Calculation of band gaps for crystals that contain phosphorus

The table lists the band gaps of 7 crystals that contain phosphorus, as calculated with r2SCAN0+D4 in the unnamed code. The structures used here had been relaxed beforehand with PBE. Unlike the other columns, the mean atomic mass follows directly from the formula.

```
crystal	structure	mean atomic mass (u)	band gap (eV)
Ga5As2P3	R3m	59	2.662
Al2GaIn2P5	R3m	51	2.713
In2PN	P-4m2	69	0.000
Al5As2P3	R3m	38	2.921
In5As2P3	R3m	82	1.492
In2SbP	P-4m2	96	0.984
In2AsP	P-4m2	84	1.470
```

The smallest band gap was calculated for In2PN and the largest for Al5As2P3, with values of 0.000 eV and 2.921 eV respectively. A tendency is seen for the mean atomic mass to fall as the band gap rises: a larger band gap mostly goes with a lower mean atomic mass.

One exception is given by In2AsP, whose band gap (1.470 eV) is larger than that of In2PN (0.000 eV) while its mean atomic mass (84 u) is higher than that of In2PN (69 u). For the 4 entries that contain arsenic, the mean band gap comes to 2.136 eV. The other entries give a mean of 1.232 eV.